SevenNet was used to calculate elastic constant C12, shear modulus, formation energy and Poisson's ratio at the SevenNet-0 level for 9 crystals that contain sulfur, and the table reports the values obtained.

<table>
<tr><th>crystal</th><th>structure</th><th>C12 (GPa)</th><th>shear modulus (GPa)</th><th>formation energy (eV/atom)</th><th>Poisson's ratio</th></tr>
<tr><td>Hg4Se3S</td><td>P-43m</td><td>39.29</td><td>8.00</td><td>-0.187</td><td>0.41</td></tr>
<tr><td>Zn2SeS</td><td>R-3m</td><td>63.71</td><td>29.38</td><td>-0.452</td><td>0.34</td></tr>
<tr><td>InTlS2</td><td>P6_3/mmc</td><td>31.61</td><td>16.66</td><td>-0.537</td><td>0.32</td></tr>
<tr><td>HfZnCu2S4</td><td>I-42m</td><td>66.03</td><td>18.14</td><td>-0.774</td><td>0.38</td></tr>
<tr><td>CaZn6CdS8</td><td>P-42m</td><td>53.57</td><td>20.87</td><td>-0.889</td><td>0.35</td></tr>
<tr><td>Be4CdS5</td><td>I-4m2</td><td>36.21</td><td>31.61</td><td>-0.930</td><td>0.33</td></tr>
<tr><td>Mg3TeSeS</td><td>P3m1</td><td>32.41</td><td>18.09</td><td>-1.154</td><td>0.32</td></tr>
<tr><td>Mg3TeS2</td><td>P3m1</td><td>33.11</td><td>16.61</td><td>-1.193</td><td>0.33</td></tr>
<tr><td>Mg6ZnS7</td><td>R-3m</td><td>52.21</td><td>32.75</td><td>-1.285</td><td>0.30</td></tr>
</table>

Of all entries, Hg4Se3S has the highest Poisson's ratio, 0.41, and Mg6ZnS7 the lowest, 0.30. On the whole, formation energy follows Poisson's ratio. Entries with a higher Poisson's ratio mostly show a higher formation energy. HfZnCu2S4 and Zn2SeS deviate from this tendency. HfZnCu2S4 has the higher Poisson's ratio of the two (0.38 against 0.34), yet its formation energy is lower than that of Zn2SeS (-0.774 eV/atom against -0.452 eV/atom). For the subset of 3 crystals that contain magnesium, the average Poisson's ratio is 0.32. The complementary subset averages 0.35. Calculations of this kind do not show whether all of these crystals can be made. Some of them exist only on paper.